A data brief on crystals of space group Cm: volume per atom and formation energy

The table below gives the volume per atom and formation energy of 14 crystals of space group Cm, calculated with PBE in SIESTA 5.4.2.

| crystal | volume per atom (Å³) | formation energy (eV/atom) |
|---|---|---|
| W3Si5Ge | 14.1 | −0.24 |
| AlIn5N6 | 15.4 | −0.25 |
| Si5SnPbC5 | 15.2 | 0.42 |
| BaLaBi2Sb2 | 36.3 | −0.63 |
| Si3Ge2Sn3 | 27.4 | 0.18 |
| ZrHf2Pb3O9 | 14.8 | −2.56 |
| Cd4Se3S | 29.0 | −0.64 |
| Si3Ge8Sn2Pb | 26.4 | 0.11 |
| Si11Ge3C2 | 18.4 | 0.23 |
| SbAs3Te5Se | 29.3 | −0.05 |
| Al5Sb2P3 | 24.5 | −0.41 |
| Si11Ge2SnC2 | 19.0 | 0.29 |
| Sb5As3 | 29.5 | 0.04 |
| TiTa2Co8Ir | 12.3 | −0.27 |

No clear trend links the formation energy to the volume per atom in the data shown. The mean volume per atom is 29.9 Å³ among the 4 crystals that contain antimony and 19.2 Å³ among those that do not.